None of the numbers in this table were measured. They are the effective hole mass and volume per atom of 9 crystals that contain caesium, computed with PBEsol in VASP.

```json
[
  {"crystal": "Cs3As2Cl9 (P-3m1)", "hole mass (mₑ)": 1.18, "volume per atom (Å³)": 29.62},
  {"crystal": "CsKZnSe2 (P-4m2)", "hole mass (mₑ)": 1.04, "volume per atom (Å³)": 31.22},
  {"crystal": "CsLuCdS3 (Cmcm)", "hole mass (mₑ)": 0.61, "volume per atom (Å³)": 27.01},
  {"crystal": "Cs2AgAuBr2Cl4 (Fmmm)", "hole mass (mₑ)": 0.25, "volume per atom (Å³)": 30.00},
  {"crystal": "Cs3RbLi2In2Cl12 (R3m)", "hole mass (mₑ)": 1.55, "volume per atom (Å³)": 27.08},
  {"crystal": "Cs4SnTe4 (P-43m)", "hole mass (mₑ)": 4.33, "volume per atom (Å³)": 48.87},
  {"crystal": "CsNa3Se6 (Cm)", "hole mass (mₑ)": 1.36, "volume per atom (Å³)": 27.28},
  {"crystal": "CsBiF4 (R-3m)", "hole mass (mₑ)": 1.84, "volume per atom (Å³)": 19.52},
  {"crystal": "CsGeCl3 (R3m)", "hole mass (mₑ)": 0.14, "volume per atom (Å³)": 29.50}
]
```

No crystal here exceeds Cs4SnTe4 in volume per atom, which reaches 48.87 Å³, and none falls below CsBiF4, at 19.52 Å³. Among these crystals, no consistent link between the volume per atom and the effective hole mass stands out.